## Calculated maximum atomic spin moment and minimum optical phonon frequency in crystals of three elements

Calculations with PBEsol in the unnamed code gave maximum atomic spin moment and minimum optical phonon frequency for 7 crystals of three elements. The table collects the results.

| crystal | structure | max. spin moment of an atom (μB) | min. optical phonon at Γ (cm⁻¹) |
|---|---|---|---|
| Ti3CN | R3m | 0.057 | 147 |
| ZnCr2O4 | I4_1/amd | 2.288 | 131 |
| Ti3VO8 | Cm | 0.655 | 129 |
| MnCoSb4 | P2/m | 2.042 | 88 |
| NiAsO4 | I4_1md | 0.794 | 88 |
| LuCrO3 | Pnma | 2.312 | 71 |
| MnCu2N2 | P-3m1 | 2.294 | 48 |

Crystals with a higher minimum optical phonon frequency mostly have a smaller maximum atomic spin moment. The rule has exceptions. One exception is ZnCr2O4. Its minimum optical phonon frequency of 131 cm⁻¹ exceeds the 88 cm⁻¹ of NiAsO4. Its maximum atomic spin moment, 2.288 μB, is nevertheless larger than the 0.794 μB of NiAsO4. The minimum optical phonon frequency is highest for Ti3CN (147 cm⁻¹). It is lowest for MnCu2N2 (48 cm⁻¹).